Calculated values of formation energy, mean nearest-neighbour distance and density across crystals that contain oxygen

For 16 crystals that contain oxygen, we calculated the formation energy, mean nearest-neighbour distance and density with SevenNet-l3i5, using SevenNet, and the results are collected in the table below. Unlike the other columns, the mean atomic mass comes from the formula rather than from the calculations.

| crystal | structure | formation energy (eV/atom) | mean atomic mass (u) | mean nearest-neighbour distance (Å) | density (g/cm³) |
|---|---|---|---|---|---|
| TcO2 | P2_1/c | −1.40 | 43.0 | 1.977 | 6.591 |
| HfTiTa2O8 | Cmmm | −2.94 | 59.7 | 2.030 | 8.295 |
| Y3TiO6 | P-62m | −3.23 | 41.1 | 2.069 | 3.907 |
| AlBiO3 | R3c | −2.09 | 56.8 | 1.987 | 8.312 |
| SrHfO3 | R-3 | −3.34 | 62.8 | 2.144 | 6.912 |
| MgZnGe2O6 | R3 | −1.84 | 33.1 | 1.924 | 5.375 |
| LiTaNbAgO6 | R3 | −2.21 | 48.5 | 1.994 | 6.671 |
| LiGaO2 | I4_1/amd | −1.93 | 27.2 | 1.987 | 4.954 |
| Sc2Ti2O7 | Fd-3m | −3.18 | 27.1 | 2.000 | 4.099 |
| AlGaIn2O6 | Cm | −1.99 | 42.2 | 1.888 | 5.596 |
| Sr2Bi2BrClO4 | Amm2 | −2.00 | 77.3 | 2.510 | 5.931 |
| ZnO | P6_3mc | −1.44 | 40.7 | 2.004 | 5.448 |
| ScTaO4 | Cmc2_1 | −3.07 | 48.3 | 1.970 | 6.125 |
| BaAl2B2O7 | R32 | −2.85 | 27.1 | 1.575 | 2.935 |
| BaSrZrHfO6 | P2/m | −3.29 | 59.1 | 2.234 | 6.658 |
| Mg2SnO4 | spinel | −2.24 | 33.0 | 2.026 | 4.711 |

The values of the density span from 2.935 g/cm³, found for BaAl2B2O7, to 8.312 g/cm³, found for AlBiO3. The mean atomic mass and the density largely move together, so a higher mean atomic mass mostly comes with a higher density.

An exception is Sr2Bi2BrClO4: its mean atomic mass is higher than that of AlBiO3 (77.3 u against 56.8 u), yet its density is lower (5.931 g/cm³ against 8.312 g/cm³). The lower density of Sr2Bi2BrClO4 compared with AlBiO3, despite its heavier atoms, follows from its volume per atom of 21.6 Å³, which exceeds the 11.3 Å³ of AlBiO3. Of the entries, 3 crystals contain hafnium, and their mean density is 7.288 g/cm³, whereas the remaining crystals average 5.435 g/cm³.